## Calculated elastic constant C13, Fermi velocity and density of crystals of space group P4/mmm that contain silicon

Calculated values (PBE, VASP) of the elastic constant C13, Fermi velocity and density are tabulated for 10 crystals of space group P4/mmm that contain silicon. Unlike the other columns, the mean atomic mass is fixed by the formula.

| crystal | C13 (GPa) | mean Fermi velocity (×10⁵ m/s) | density (g/cm³) | mean atomic mass (u) |
|---|---|---|---|---|
| Ni2HgSi | 94.41 | 6.04 | 10.58 | 87 |
| HfSiN2 | 110.19 | 7.32 | 8.69 | 59 |
| TaNbSi2 | 48.35 | 5.61 | 8.04 | 83 |
| NiRuSi2 | 165.45 | 4.59 | 7.46 | 54 |
| ZrHfSi2 | 38.12 | 3.85 | 6.97 | 81 |
| Nb2SiN | 88.07 | 5.45 | 6.75 | 57 |
| ZrRuSi2 | 128.16 | 4.94 | 6.75 | 62 |
| TiNiSi2 | 107.48 | 4.16 | 5.25 | 41 |
| FeSi2 | 98.25 | 2.30 | 4.95 | 37 |
| TiNbSi2 | 44.62 | 3.75 | 4.87 | 49 |

Of all entries, the elastic constant C13 is highest for NiRuSi2, at 165.45 GPa, and lowest for ZrHfSi2, at 38.12 GPa. The elastic constant C13 is of no clear help in judging the mean atomic mass for these crystals. A mean elastic constant C13 of 60.35 GPa is found for the 3 crystals that contain niobium, against 106.01 GPa for the rest. With PBE, volumes are usually slightly overestimated, and the densities are correspondingly slightly too low.